Volume per atom, maximum zone-centre phonon frequency without LO shift and minimum optical phonon frequency across crystals that contain iridium

The table below lists volume per atom, maximum zone-centre phonon frequency without LO shift and minimum optical phonon frequency for 6 crystals that contain iridium, all calculated with PBE in CP2K 2026.2.

```
crystal  structure  volume per atom (Å³)  max. phonon at Γ, no LO shift (cm⁻¹)  min. optical phonon at Γ (cm⁻¹)
IrSi         P2_13                  13.5                                 350.5                           114.88
TiIrO4      P2_1/c                   9.9                                 625.5                          -106.78
IrSi          Pnma                  14.4                                 424.9                            81.15
CoIrSi2     P4/mmm                  12.1                                 440.6                            85.85
TiZnIr2    Heusler                  14.4                                 240.3                           161.74
PtIrWMo       Pmm2                  15.2                                 235.8                           104.78
```

The volume per atom runs from 9.9 Å³ for TiIrO4 up to 15.2 Å³ for PtIrWMo. In most cases the crystal with the larger volume per atom has the lower maximum zone-centre phonon frequency without LO shift. Compare IrSi (Pnma) with IrSi (P2_13): volume per atom is 14.4 Å³ and 13.5 Å³, maximum zone-centre phonon frequency without LO shift is 424.9 cm⁻¹ and 350.5 cm⁻¹. So IrSi (Pnma) has the larger volume per atom but the higher maximum zone-centre phonon frequency without LO shift.

Reading the phonon frequencies: a negative entry marks an imaginary mode, and that tells us the structure is not stable in this form.